## Band gap, volume per atom and formation energy across crystals that contain fluorine

The table below lists band gap, volume per atom and formation energy for 15 crystals that contain fluorine, all calculated with PBE+D3(BJ) in GPAW.

\begin{tabular}{lrrr}
\hline
crystal & band gap (eV) & volume per atom (Å³) & formation energy (eV/atom) \\
\hline
ScCuBr2F2 (P4mm) & 0.0 & 18.52 & -2.13 \\
InAgNF (P3m1) & 0.0 & 17.90 & 0.02 \\
Ba2SnPbF8 (P4mm) & 3.4 & 17.80 & -3.11 \\
NbSbAs2F2 (P-6m2) & 0.0 & 17.60 & -0.78 \\
Ba2GaAuF8 (P4mm) & 0.0 & 16.45 & -2.63 \\
AlAgNF (P3m1) & 0.0 & 15.57 & -0.19 \\
AgF2 (P2\_1/c) & 0.0 & 15.34 & -1.09 \\
AgF2 (rutile) & 0.0 & 14.98 & -1.07 \\
ReAsF (P-6m2) & 0.0 & 14.66 & -0.11 \\
MoPF (P-6m2) & 0.0 & 14.54 & -0.59 \\
AsPN2F4 (Cm) & 3.7 & 13.98 & -1.28 \\
AgF2 (fluorite) & 0.0 & 13.20 & -0.93 \\
CuAgF4 (P2\_1/c) & 0.0 & 13.16 & -1.24 \\
ZrHfF8 (P2) & 5.8 & 12.42 & -3.67 \\
AlCuF4 (Cmmm) & 0.6 & 12.25 & -2.49 \\
\hline
\end{tabular}

InAgNF comes out with the highest formation energy, 0.02 eV/atom. The lowest formation energy belongs to ZrHfF8, at −3.67 eV/atom. On the whole, crystals with a larger band gap have a lower formation energy, though not every pair follows this.

AsPN2F4 and Ba2GaAuF8 don't fit this. The band gap of AsPN2F4 is larger (3.7 eV vs. 0.0 eV), but its formation energy of −1.28 eV/atom is higher than the −2.63 eV/atom of Ba2GaAuF8. If we group the 3 crystals that contain nitrogen on their own, their formation energy averages −0.48 eV/atom. The others average −1.65 eV/atom.

Usually the band gaps from PBE+D3(BJ) fall below the measured ones. These results don't settle whether each crystal can be made. Some of them exist only on paper.